**Density and effective hole mass for a set of crystals that contain lanthanum**

For 10 crystals that contain lanthanum, density and effective hole mass were calculated with r2SCAN+rVV10 using the unnamed code. The results are given below.

| crystal | structure | density (g/cm³) | hole mass (mₑ) |
|---|---|---|---|
| LaLuTa2S8 | Cm | 5.57 | 2.040 |
| LaTaO4 | P2/c | 7.78 | 1.885 |
| LaTa2AlS8 | Cm | 4.63 | 1.812 |
| LaScGa2O6 | I-42m | 6.40 | 1.047 |
| NaSrLaTi4PbO12 | P-42m | 5.95 | 0.933 |
| La2HfPbO6 | R-3 | 7.91 | 0.897 |
| La2Si2O7 | Fd-3m | 5.97 | 0.813 |
| LaBiTe2O | P4/nmm | 7.08 | 0.691 |
| La2BeSb2S | P-6m2 | 4.54 | 0.502 |
| La2BeSb2Te | P-6m2 | 4.75 | 0.457 |

Sorting the entries by density does not produce any clear trend in effective hole mass. Of the crystals listed, 6 contain oxygen. Their mean density is 6.85 g/cm³, against 4.87 g/cm³ for the others.

Calculations of this type leave open whether these crystals can all be made. Some of them have so far existed only on paper.